# Computed Poisson's ratio, bulk modulus and shear modulus of crystals of space group C2 that contain nitrogen

Below are calculated Poisson's ratio, bulk modulus and shear modulus for 11 crystals of space group C2 that contain nitrogen. The calculations used PET-OMat-S and ran in UPET.

```
crystal      Poisson's ratio  bulk modulus (GPa)  shear modulus (GPa)
Mg3ZnC4N8               0.37                  62                17.62
Hf3Ge3N8                0.35                 121                40.25
Ta4Nb2CN2               0.32                 258               106.32
Ta3Nb3C5N               0.28                 262               135.87
ScGa2InB4N8             0.28                 225               117.79
Si3Ge2SnN8              0.28                 200               104.92
Ta3Nb3C4N2              0.28                 275               144.63
YSc2In3N6               0.26                 164                94.77
Ta3Nb3PN5               0.25                 285               167.95
Si3Ge3N8                0.25                 216               127.12
TaNbN2                  0.23                 332               215.04
```

Mg3ZnC4N8 has the highest Poisson's ratio in the table, at 0.37. TaNbN2 has the lowest, at 0.23. Crystals with a higher shear modulus mostly have a lower Poisson's ratio. The rule is not strict, though. Ta3Nb3C5N and YSc2In3N6 go against the trend. The shear modulus is 135.87 GPa for Ta3Nb3C5N and 94.77 GPa for YSc2In3N6. But the Poisson's ratio is 0.28 for Ta3Nb3C5N and 0.26 for YSc2In3N6, so it is higher for Ta3Nb3C5N.